Calculated values (rSCAN, VASP) of the volume per atom, density and bulk modulus are listed for 8 crystals with the zinc-blende structure.

```json
[
  {"crystal": "GaSb", "volume per atom (Å³)": 28.86, "density (g/cm³)": 5.51, "bulk modulus (GPa)": 49},
  {"crystal": "InAs", "volume per atom (Å³)": 28.52, "density (g/cm³)": 5.52, "bulk modulus (GPa)": 54},
  {"crystal": "GaAs", "volume per atom (Å³)": 22.71, "density (g/cm³)": 5.29, "bulk modulus (GPa)": 75},
  {"crystal": "SiGe", "volume per atom (Å³)": 21.42, "density (g/cm³)": 3.90, "bulk modulus (GPa)": 85},
  {"crystal": "SnC", "volume per atom (Å³)": 16.06, "density (g/cm³)": 6.76, "bulk modulus (GPa)": 138},
  {"crystal": "ZrC", "volume per atom (Å³)": 16.42, "density (g/cm³)": 5.22, "bulk modulus (GPa)": 153},
  {"crystal": "TiC", "volume per atom (Å³)": 13.10, "density (g/cm³)": 3.80, "bulk modulus (GPa)": 174},
  {"crystal": "SiC", "volume per atom (Å³)": 10.28, "density (g/cm³)": 3.24, "bulk modulus (GPa)": 228}
]
```

Volume per atom and bulk modulus mostly run opposite: a larger volume per atom usually means a lower bulk modulus. An exception: the volume per atom of ZrC is larger than that of SnC (16.42 Å³ against 16.06 Å³), but its bulk modulus is higher (153 GPa against 138 GPa). SiC has the highest bulk modulus in the table, 228 GPa, and GaSb the lowest, 49 GPa. Of the crystals, 4 contain carbon. Their mean bulk modulus is 173 GPa, against 66 GPa for the others.